Effective hole mass and Young's modulus of crystals of space group Imm2: calculated values

Using the unnamed code with PBE, I calculated the effective hole mass and Young's modulus of 11 crystals of space group Imm2, and these are the values.

| crystal | hole mass (mₑ) | Young's modulus (GPa) |
|---|---|---|
| Li4Ag4SO3 | 1.58 | 31 |
| ZnCd4Se5 | 0.16 | 45 |
| ZnCd4S5 | 0.31 | 53 |
| Hf2N2O | 1.88 | 61 |
| Al2GaSb2As | 0.10 | 79 |
| Al2Ga3SbAs4 | 0.09 | 93 |
| Al2Ga2InP5 | 0.26 | 111 |
| Al5AsP4 | 0.45 | 115 |
| Ga5AsP4 | 0.18 | 120 |
| TiSnP2N6 | 0.90 | 152 |
| Hf2SiSnO8 | 1.74 | 244 |

At the top of the range in effective hole mass is Hf2N2O with 1.88 mₑ, at the bottom Al2Ga3SbAs4 with 0.09 mₑ. Across these crystals, the effective hole mass shows no clear dependence on the Young's modulus. Averaged over the 3 crystals that contain oxygen, the effective hole mass is 1.73 mₑ, against 0.31 mₑ for the rest. Some of these crystals exist only on paper, and calculations like these do not tell whether all of them can be made.